Films with (11-20) faces that contain tellurium: computed surface energy, band gap and electron affinity

For 7 films with (11-20) faces that contain tellurium, the surface energy, band gap and electron affinity were calculated with PBE using GPAW 26.7.0. The values are given below.

| crystal | crystal structure | film | surface energy (J/m²) | band gap (eV) | electron affinity (eV) |
|---|---|---|---|---|---|
| SrPbTe2(11-20) | R-3m | 4.7 Å | 0.277 | 2.166 | 2.7 |
| MgTe(11-20) | wurtzite | 9.2 Å | 0.281 | 2.679 | 3.2 |
| Zn2CdTe3(11-20) | P3m1 | 4.5 Å | 0.165 | 2.154 | 3.3 |
| SnPbTeSe(11-20) | R3m | 4.5 Å | 0.151 | 1.118 | 3.6 |
| SnPbTeS(11-20) | R3m | 8.8 Å | 0.169 | 0.952 | 3.6 |
| Hg2TeSe(11-20) | P3m1 | 4.6 Å | 0.055 | 1.490 | 3.9 |
| In2Te3(11-20) | R-3m | 4.3 Å | 0.078 | 1.145 | 4.3 |

- Where a crystal has a higher surface energy than another, its electron affinity is in most cases smaller.
- An exception is found for MgTe(11-20) and SrPbTe2(11-20): MgTe(11-20) has the higher surface energy of the two (0.281 J/m² against 0.277 J/m²), yet its electron affinity is larger (3.2 eV against 2.7 eV).
- In terms of electron affinity, In2Te3(11-20) comes out on top with 4.3 eV, and SrPbTe2(11-20) at the bottom with 2.7 eV.